Using PBEsol as implemented in VASP, we obtain the volume per atom and band gap of 6 crystals of space group R-3, shown in the table. The mean atomic mass follows from the formula alone and is not a result of the calculations.

| crystal | volume per atom (Å³) | band gap (eV) | mean atomic mass (u) |
|---|---|---|---|
| RbBrF6 | 16.296 | 3.987 | 34.92 |
| KBrF6 | 15.138 | 3.890 | 29.12 |
| NaBrF6 | 13.494 | 3.592 | 27.11 |
| La3Ir2 | 25.521 | 0.000 | 160.23 |
| TaAl10Cu | 15.720 | 0.000 | 42.86 |
| La2PtGeO6 | 12.575 | 0.000 | 64.15 |

Along NaBrF6 3.592 eV, KBrF6 3.890 eV, RbBrF6 3.987 eV, one element descends its group and the band gap rises with each step. The mean atomic mass and the band gap run in opposite directions, with a higher mean atomic mass generally going with a smaller band gap.

RbBrF6 departs from this trend: its mean atomic mass is higher than that of NaBrF6 (34.92 u against 27.11 u), yet its band gap is larger (3.987 eV against 3.592 eV). Separating the 3 crystals that contain bromine from the rest gives mean values of band gap of 3.823 eV and 0.000 eV, respectively.